**Band gaps for a set of crystals of three elements**

For 10 crystals of three elements, the band gaps were calculated with PBE, using Elk. The values are collected below. Structural relaxation was done first, with r2SCAN, and the calculations here were run on the resulting structures. Mean atomic masses are given for comparison. They follow from the formula and are not an output of the calculations.

```
crystal                    mean atomic mass (u)  band gap (eV)
Ta2SiGe (Immm)                           115.65            0.0
Cd4CI4 (I4/mmm)                          107.69            0.0
W2SiC (R-3m)                             101.94            0.0
Ag2PbO2 (C2/c)                            90.99            1.3
Zr2AgC (P6_3/mmc)                         75.58            0.0
LaAgO2 (R-3m)                             69.69            3.0
Si3Ge3Sn2 (P3m1)                          67.45            0.0
Si4GeSn (P3m1)                            50.61            0.2
Be4TeSe3 (P-43m)                          50.07            2.1
CaZrO3 (cubic perovskite)                 35.86            3.3
```

The 3 crystals that contain oxygen have a mean band gap of 2.5 eV, the others one of 0.3 eV. On the whole, the mean atomic mass falls as the band gap rises: where the band gap is larger, the mean atomic mass tends to be lower. Ag2PbO2 and Si3Ge3Sn2 go the other way. Although the band gap of Ag2PbO2 is larger (1.3 eV versus 0.0 eV), its mean atomic mass of 90.99 u is higher than the 67.45 u found for Si3Ge3Sn2.